# Table of density of states near the Fermi level and defect formation energy for point defects in crystals that contain aluminium

This table gives the density of states near the Fermi level and defect formation energy for 11 point defects in crystals that contain aluminium. The values come from calculations with PBE, done in VASP.

| crystal | crystal structure | defect | DOS within 0.4 eV of the Fermi level (states/eV per atom) | defect formation energy (eV) |
|---|---|---|---|---|
| AlGaAsN | R3m | Ga vacancy, cell of 27 atoms | 0.125 | -0.60 |
| Ti4AlCdC2 | P-6m2 | C-on-Al antisite, cell of 32 atoms | 0.589 | 3.36 |
| Al2CoRh | P4/mmm | Rh-on-Co antisite, cell of 32 atoms | 0.345 | -0.86 |
| Al4CuIrRu2 | Pmmm | Al vacancy (next to 4 Cu and 4 Ru), cell of 31 atoms | 0.276 | 2.29 |
| AlInTe2 | R-3m | Al-on-Te antisite, cell of 28 atoms | 0.248 | 1.69 |
| Al3PN2 | P3m1 | N vacancy (site 1 of 4), cell of 35 atoms | 0.148 | 5.19 |
| ZrAl3 | I4/mmm | Al vacancy (site 2 of 3), cell of 31 atoms | 0.324 | 2.31 |
| TiTaAlC | P6_3mc | Ta-on-Ti antisite, cell of 32 atoms | 0.343 | 0.42 |
| Al6Cu | C2/m | O interstitial, cell of 29 atoms | 0.365 | -3.38 |
| Al5Ga3Au4 | P-43m | Ga-on-Au antisite, cell of 24 atoms | 0.299 | 1.21 |
| HfTaAlC | P-3m1 | C vacancy (next to 6 Ta), cell of 31 atoms | 0.452 | 2.92 |

The defect formation energy of the N vacancy in Al3PN2 is 5.19 eV, the highest in the table. The defect formation energy of the O interstitial in Al6Cu is -3.38 eV, the lowest. The defect formation energy does not follow the density of states near the Fermi level in any clear way in this table. The defect energies assume exchange of atoms with the pure elements. The defects are neutral.